Poisson's ratio, minimum direct gap, transverse speed of sound and shear modulus in a set of crystals of space group P-43m

The table below lists the Poisson's ratio, minimum direct gap, transverse speed of sound and shear modulus of 15 crystals of space group P-43m, all calculated with PBE in Quantum ESPRESSO.

```
crystal      Poisson's ratio  minimum direct gap (eV)  transverse speed of sound (km/s)  shear modulus (GPa)
LiBF4                  0.312                    8.939                              2.57                16.48
Zn4TeSe3               0.293                    0.939                              2.21                25.42
Al3InSb4               0.261                    0.784                              2.42                26.36
In4AsP3                0.279                    0.157                              2.48                29.58
Y3GaN4                 0.371                    0.435                              2.59                32.97
GaIn3P4                0.271                    0.616                              2.78                34.56
Al4As3P                0.254                    1.387                              3.55                41.65
Ga3InP4                0.245                    1.041                              3.24                43.98
Sc3GaN4                0.346                    1.952                              3.49                47.34
Al3GaP4                0.252                    1.678                              4.20                48.09
Hf3TiO8                0.389                    3.487                              2.43                52.82
Si7Sn                  0.222                    0.209                              4.26                53.82
Mg4HfN4                0.261                    2.626                              4.00                73.65
Zr4Co4BiSb3            0.263                    1.185                              2.97                74.92
Al3InN4                0.266                    2.381                              4.67                96.21
```

As a rule of thumb for this table, the transverse speed of sound is higher in crystals whose shear modulus is higher. The tendency does not hold everywhere. Compare Hf3TiO8 and GaIn3P4: the shear modulus is 52.82 GPa for Hf3TiO8 and 34.56 GPa for GaIn3P4, while the transverse speed of sound is 2.43 km/s for Hf3TiO8 and 2.78 km/s for GaIn3P4, so the transverse speed of sound of Hf3TiO8 is lower. A similar exception appears for Zr4Co4BiSb3 and Al3GaP4. Here the shear modulus of Zr4Co4BiSb3 is higher, 74.92 GPa against 48.09 GPa for Al3GaP4, but the transverse speed of sound of Zr4Co4BiSb3 is lower: 2.97 km/s compared with 4.20 km/s. Averaged over the 4 crystals that contain nitrogen, the shear modulus is 62.54 GPa. For the rest it is 40.70 GPa.